## Calculated electron affinity and minimum direct gap of films with (100) faces

The table lists the calculated electron affinity and minimum direct gap of 13 films with (100) faces, obtained with r2SCAN+rVV10 in the unnamed code.

```json
[
  {"crystal": "Sr2Ca2BiSbO(100)", "crystal structure": "I4mm", "film": "9.5 Å", "electron affinity (eV)": 2.6, "minimum direct gap (eV)": 0.176},
  {"crystal": "Sr3SiO(100)", "crystal structure": "Pnma", "film": "10.6 Å", "electron affinity (eV)": 1.8, "minimum direct gap (eV)": 0.204},
  {"crystal": "CuSbS2(100)", "crystal structure": "Pnma", "film": "12.0 Å", "electron affinity (eV)": 4.8, "minimum direct gap (eV)": 0.582},
  {"crystal": "BaSrCa2Sb2O(100)", "crystal structure": "I4mm", "film": "4.8 Å", "electron affinity (eV)": 1.6, "minimum direct gap (eV)": 0.878},
  {"crystal": "Pb7SeS6(100)", "crystal structure": "C2/m", "film": "8.6 Å", "electron affinity (eV)": 3.9, "minimum direct gap (eV)": 0.921},
  {"crystal": "InAgS2(100)", "crystal structure": "Pna2_1", "film": "10.5 Å", "electron affinity (eV)": 4.8, "minimum direct gap (eV)": 1.175},
  {"crystal": "Ca4P2O(100)", "crystal structure": "I4/mmm", "film": "4.5 Å", "electron affinity (eV)": 1.9, "minimum direct gap (eV)": 1.289},
  {"crystal": "LaZnPO(100)", "crystal structure": "P4/nmm", "film": "8.0 Å", "electron affinity (eV)": 2.5, "minimum direct gap (eV)": 1.602},
  {"crystal": "Mg2AlAgS4(100)", "crystal structure": "I-42m", "film": "14.2 Å", "electron affinity (eV)": 4.5, "minimum direct gap (eV)": 2.104},
  {"crystal": "Li3PS4(100)", "crystal structure": "I-42m", "film": "11.1 Å", "electron affinity (eV)": 3.4, "minimum direct gap (eV)": 2.679},
  {"crystal": "KLaTiO4(100)", "crystal structure": "P4/nmm", "film": "7.6 Å", "electron affinity (eV)": 1.4, "minimum direct gap (eV)": 3.430},
  {"crystal": "CdSO4(100)", "crystal structure": "Pmn2_1", "film": "13.0 Å", "electron affinity (eV)": 4.3, "minimum direct gap (eV)": 4.092},
  {"crystal": "ThHfSi2O8(100)", "crystal structure": "I-4m2", "film": "10.3 Å", "electron affinity (eV)": 2.6, "minimum direct gap (eV)": 4.869}
]
```

Here electron affinity gives no clear indication of minimum direct gap.